Here is a table of 6 crystals that contain molybdenum with their density, formation energy, elastic constant C33 and maximum zone-centre phonon frequency without LO shift, all calculated with rev-vdW-DF2 in CP2K.

| crystal | structure | density (g/cm³) | formation energy (eV/atom) | C33 (GPa) | max. phonon at Γ, no LO shift (cm⁻¹) |
|---|---|---|---|---|---|
| TaMoSe4 | P-6m2 | 7.572 | −0.7324 | 41 | 331 |
| TaMoSe2S2 | P-6m2 | 6.904 | −0.9819 | 56 | 391 |
| MoSnTe4 | P3m1 | 6.697 | 0.0547 | 32 | 214 |
| TaMoS4 | P-6m2 | 6.051 | −1.1862 | 66 | 446 |
| HfMoS4 | P-6m2 | 5.711 | −1.2698 | 58 | 425 |
| MoSnS4 | P-6m2 | 4.676 | −0.4917 | 49 | 409 |

At the top end of the elastic constant C33 column sits TaMoS4 with 66 GPa. At the bottom end sits MoSnTe4 with 32 GPa. On the whole, the maximum zone-centre phonon frequency without LO shift rises along with the elastic constant C33: where the elastic constant C33 is higher, the maximum zone-centre phonon frequency without LO shift is usually higher too. The trend does not hold everywhere. TaMoSe2S2 has a higher elastic constant C33 than MoSnS4 (56 GPa vs. 49 GPa), and still its maximum zone-centre phonon frequency without LO shift (391 cm⁻¹) is lower than that of MoSnS4 (409 cm⁻¹).